**Table of change in volume per atom and distance to the site's neighbours for point defects in crystals that contain barium**

We look at 20 point defects in crystals that contain barium in this table. The change in volume per atom and distance to the site's neighbours were calculated with PBEsol, using GPAW.

```
crystal	crystal structure	defect	change in volume (%)	mean distance to neighbours (Å)
BaCl2	fluorite	Y-doped, cell of 24 atoms	-3.8	2.92
BaAuAs	P6_3/mmc	Y-doped, cell of 24 atoms	-3.1	3.32
BaSr3F8	C2/m	11.1% Sc	-2.4	2.34
BaF2	fluorite	La-doped, cell of 24 atoms	-1.6	2.43
BaTiO3	Amm2	Sr-doped, cell of 30 atoms	-1.3	2.79
BaIn2AgIr	I4mm	Pd-doped, cell of 25 atoms	-0.9	2.74
Ba2Ge	Pnma	6.25% Sr	-0.8	3.25
Ba3Sc2S6	I4/mmm	Sr-doped, cell of 33 atoms	-0.7	3.50
BaPtGe	P2_13	25% K	-0.3	3.78
BaIr2P2	I4/mmm	S-doped, cell of 25 atoms	-0.2	2.47
Ba2TeS	R-3m	14.3% As, −0.75% biaxial strain in the (0001) plane	0.5	3.29
BaZnAsF	P4/nmm	12.5% Al	0.6	2.54
Ba3SrSi8	R32	Ge-doped, cell of 24 atoms	0.6	2.50
Ba	bcc	Cs-doped, cell of 32 atoms	1.0	4.30
BaZr2PbO6	Pmm2	16.7% F	1.0	2.15
BaSrCl4	P4/mmm	12.5% Cs	1.2	3.30
BaCu2S2	I4/mmm	Cs-doped, cell of 25 atoms	1.7	3.31
BaSnO2	P4mm	25% In	2.8	2.24
BaSn2	P-3m1	25% Cs	3.3	3.56
Ba2LaNbO6	C2/m	16.7% Cl	10.6	2.61
```

Of all crystals here, Cs-doped Ba has the largest distance to the site's neighbours: 4.30 Å. BaZr2PbO6 with 16.7% F has the smallest distance to the site's neighbours: 2.15 Å. The change in volume per atom and the distance to the site's neighbours do not follow each other in any clear way in this set.